For 10 crystals of space group C2/m, the mean nearest-neighbour distance and effective electron mass given below were obtained from r2SCAN calculations carried out in the unnamed plane-wave code. Unlike the other columns, the mean atomic mass is determined by the formula alone and was not calculated.

```json
[
  {"crystal": "ZrHfTi2O8", "mean nearest-neighbour distance (Å)": 2.01, "mean atomic mass (u)": 41, "electron mass (mₑ)": 1.278},
  {"crystal": "ScAl2Cu3O6", "mean nearest-neighbour distance (Å)": 1.88, "mean atomic mass (u)": 32, "electron mass (mₑ)": 0.704},
  {"crystal": "ScIn2Cu3O6", "mean nearest-neighbour distance (Å)": 1.91, "mean atomic mass (u)": 47, "electron mass (mₑ)": 0.621},
  {"crystal": "ScGa2Cu3O6", "mean nearest-neighbour distance (Å)": 1.89, "mean atomic mass (u)": 39, "electron mass (mₑ)": 0.587},
  {"crystal": "AlInCu2O4", "mean nearest-neighbour distance (Å)": 1.89, "mean atomic mass (u)": 42, "electron mass (mₑ)": 0.541},
  {"crystal": "HfGeO4", "mean nearest-neighbour distance (Å)": 1.83, "mean atomic mass (u)": 53, "electron mass (mₑ)": 0.484},
  {"crystal": "ScInN2", "mean nearest-neighbour distance (Å)": 2.26, "mean atomic mass (u)": 47, "electron mass (mₑ)": 0.481},
  {"crystal": "GeSnO4", "mean nearest-neighbour distance (Å)": 1.78, "mean atomic mass (u)": 43, "electron mass (mₑ)": 0.422},
  {"crystal": "Y2Si2Se7", "mean nearest-neighbour distance (Å)": 2.36, "mean atomic mass (u)": 72, "electron mass (mₑ)": 0.325},
  {"crystal": "K2TlBi3S6", "mean nearest-neighbour distance (Å)": 2.93, "mean atomic mass (u)": 92, "electron mass (mₑ)": 0.276}
]
```

ZrHfTi2O8 and K2TlBi3S6 mark the two ends of the effective electron mass range, at 1.278 mₑ and 0.276 mₑ respectively. A higher mean atomic mass is, for most entries, accompanied by a smaller effective electron mass. Compared with AlInCu2O4, ScIn2Cu3O6 combines a higher mean atomic mass (47 u versus 42 u) with a larger effective electron mass (0.621 mₑ versus 0.541 mₑ), contrary to the tendency stated above.